Below are calculated density and lattice parameter a for 8 crystals of space group P6/mmm. The calculations used PET-OMat-S+D3(BJ) and ran in UPET. One column needs no calculation. The mean atomic mass comes straight from the formula.

<table>
<tr><th>crystal</th><th>density (g/cm³)</th><th>mean atomic mass (u)</th><th>a (Å)</th></tr>
<tr><td>La2O3</td><td>4.8</td><td>65.16</td><td>6.3308</td></tr>
<tr><td>Gd2O3</td><td>6.2</td><td>72.50</td><td>6.0279</td></tr>
<tr><td>Cs2Cd3P2Se</td><td>2.8</td><td>93.00</td><td>8.1832</td></tr>
<tr><td>Y2O3</td><td>4.1</td><td>45.16</td><td>5.9168</td></tr>
<tr><td>Cs2Cd3SeN2</td><td>4.1</td><td>88.75</td><td>6.9579</td></tr>
<tr><td>Sc2O3</td><td>3.1</td><td>27.58</td><td>5.5084</td></tr>
<tr><td>In2O3</td><td>5.6</td><td>55.53</td><td>5.7189</td></tr>
<tr><td>Cs2Cd3As2Se</td><td>2.8</td><td>103.98</td><td>8.7566</td></tr>
</table>

In most cases, the crystal with the higher mean atomic mass also has the larger lattice parameter a. Not every crystal fits. Gd2O3 has a higher mean atomic mass than La2O3, 72.50 u against 65.16 u. Yet its lattice parameter a is smaller, 6.0279 Å against 6.3308 Å. The lattice parameter a ranges from 5.5084 Å for Sc2O3 up to 8.7566 Å for Cs2Cd3As2Se. On average, the lattice parameter a is 7.9659 Å for the 3 crystals that contain cadmium, and 5.9006 Å for the others. The series Sc2O3 5.5084 Å, Y2O3 5.9168 Å, La2O3 6.3308 Å swaps one element for the next one down its group. The lattice parameter a increases at each step.